Table: formation energy, density and mean nearest-neighbour distance for crystals of space group R3m that contain arsenic

Runs with revPBE in GPAW give the formation energy, density and mean nearest-neighbour distance of 6 crystals of space group R3m that contain arsenic shown below.

```
crystal     formation energy (eV/atom)  density (g/cm³)  mean nearest-neighbour distance (Å)
InBAsP                           0.114             4.74                                2.173
GaBAs2                           0.039             4.99                                2.211
Al3GaSbAs3                      -0.367             4.02                                2.538
AlInAsP                         -0.394             4.05                                2.467
Al3GaSb3As                      -0.236             4.24                                2.610
Ga2AsP                          -0.380             4.42                                2.441
```

Crystals with a larger mean nearest-neighbour distance tend to have a lower density. Not every pair follows the rule. The mean nearest-neighbour distance of GaBAs2 is larger than that of InBAsP, 2.211 Å against 2.173 Å, yet its density, 4.99 g/cm³, is higher than that of InBAsP, 4.74 g/cm³.

Of all entries, Al3GaSbAs3 shows the lowest density, 4.02 g/cm³, and GaBAs2 the highest density, 4.99 g/cm³. Averaged over the 3 crystals that contain aluminium, the density is 4.10 g/cm³. The others average 4.72 g/cm³.